**The substitution energy, change in volume per atom, density of states near the Fermi level and distance to the site's neighbours of indium-doped crystals**

For 15 indium-doped crystals we tabulate the substitution energy, change in volume per atom, density of states near the Fermi level and distance to the site's neighbours. These are computed results, obtained with r2SCAN using VASP.

```
crystal,crystal structure,defect,substitution energy (eV),change in volume (%),DOS within 0.4 eV of the Fermi level (states/eV per atom),mean distance to neighbours (Å)
TaSiC2,P3m1,"In-doped, cell of 36 atoms",1.238,0.7,0.29,2.2204
CdSnSe2,P4/mmm,"In-doped, cell of 32 atoms",0.091,0.7,0.19,3.0488
Pt4SiGe,Cmmm,"In-doped, cell of 24 atoms",0.687,2.1,0.28,2.6513
Ba3LiN,P6_3/mmc,"In-doped, cell of 30 atoms",-1.164,-2.8,0.72,4.1007
Li4Mg3Cd,R-3m,"In-doped, cell of 32 atoms",-0.951,-1.1,0.34,2.8837
Nb2MoCN2,P-6m2,"In-doped, cell of 24 atoms",3.694,2.1,0.36,2.2979
PdTe,NiAs type,"In-doped, cell of 32 atoms",0.592,2.3,0.51,2.9456
ZrHfTi2Si4,P-1,"In-doped, cell of 32 atoms",1.837,2.1,0.36,2.7742
La3Si2,P4/mbm,"In-doped, cell of 30 atoms",0.587,1.7,0.90,2.6542
TiAl6W,C2/m,"In-doped, cell of 24 atoms",1.198,2.1,0.26,2.8442
Co2NiS4,spinel,"In-doped, cell of 28 atoms",0.260,5.0,0.50,2.4114
NaSn5,P-42_1m,"In-doped, cell of 24 atoms",0.992,0.7,0.22,3.5972
Nb6BiSb,Pm-3,"In-doped, cell of 32 atoms",1.262,0.3,0.83,2.9765
NbN,NiAs type,"In-doped, cell of 36 atoms",4.898,1.2,0.26,2.3164
ScAl,CsCl type,"In-doped, cell of 32 atoms",0.103,1.1,0.47,2.9707
```

For the density of states near the Fermi level, the extremes are In-doped La3Si2 (0.90 states/eV per atom) and In-doped CdSnSe2 (0.19 states/eV per atom), the former being the highest and the latter the lowest. In this table there is no clear relation between the density of states near the Fermi level and the substitution energy. The energies below are for neutral defects, where atoms are exchanged with the pure elements.